# Summary of mean nearest-neighbour distance and surface energy in films that contain germanium

Here we give calculated mean nearest-neighbour distance and surface energy for 11 films that contain germanium. All values come from SevenNet-l3i5 runs in SevenNet 0.13.0.

| crystal | crystal structure | film | mean nearest-neighbour distance (Å) | surface energy (J/m²) |
|---|---|---|---|---|
| HfGeTe(100) | P4/nmm | 7.7 Å | 2.8302 | 0.960 |
| NaAlGe(100) | P4/nmm | 4.2 Å | 2.6920 | 0.501 |
| MnAlGe(100) | P4/nmm | 9.6 Å | 2.5052 | 1.296 |
| Mn2CoIrGe2(11-20) | P-6m2 | 6.2 Å | 2.4805 | 1.453 |
| FeGe(10-10) | P6/mmm | 15.6 Å | 2.4434 | 0.953 |
| NiRuSiGe(010) | Pmn2_1 | 16.5 Å | 2.3726 | 1.667 |
| CoPdGe2(100) | P2_1 | 4.8 Å | 2.3668 | 0.610 |
| Ni2SiGe(100) | Pmn2_1 | 5.1 Å | 2.2616 | 1.343 |
| SiGe2C(11-20) | P3m1 | 7.2 Å | 2.0884 | 0.695 |
| GeSnO4(001) | I4_1/a | 10.9 Å | 1.8759 | 0.397 |
| ZnGeN2(11-20) | P3m1 | 9.5 Å | 1.8725 | 1.012 |

For these crystals, knowing the surface energy says little about the mean nearest-neighbour distance.